## Maximum atomic spin moments for a set of crystals that contain germanium

The following table contains calculated values of the maximum atomic spin moments for 8 crystals that contain germanium. The calculations were carried out in VASP 6.6.1 with r2SCAN. The geometries were taken from an earlier relaxation with PBE+U. The values of the mean atomic mass follow directly from the chemical formula and are not calculated results.

```
crystal              mean atomic mass (u)  max. spin moment of an atom (μB)
SrCo2Ge2O7 (Pmn2_1)                    39                               2.6
Na2Co2Ge2O7 (Ama2)                     32                               2.6
FeHgGe2O6 (C222)                       50                               3.7
Rb2MnGe2O6 (C222_1)                    42                               4.5
KCrGeO4 (P2_13)                        33                               2.8
RbVGeO4 (Pna2_1)                       39                               1.8
LiMnGe2O6 (C222)                       30                               3.6
CsNiGeO4 (P6_3)                        47                               2.0
```

The values of the mean atomic mass and of the maximum atomic spin moment show no evident relation to each other in this table. The largest maximum atomic spin moment in the table is found for Rb2MnGe2O6 (4.5 μB), the smallest for RbVGeO4 (1.8 μB).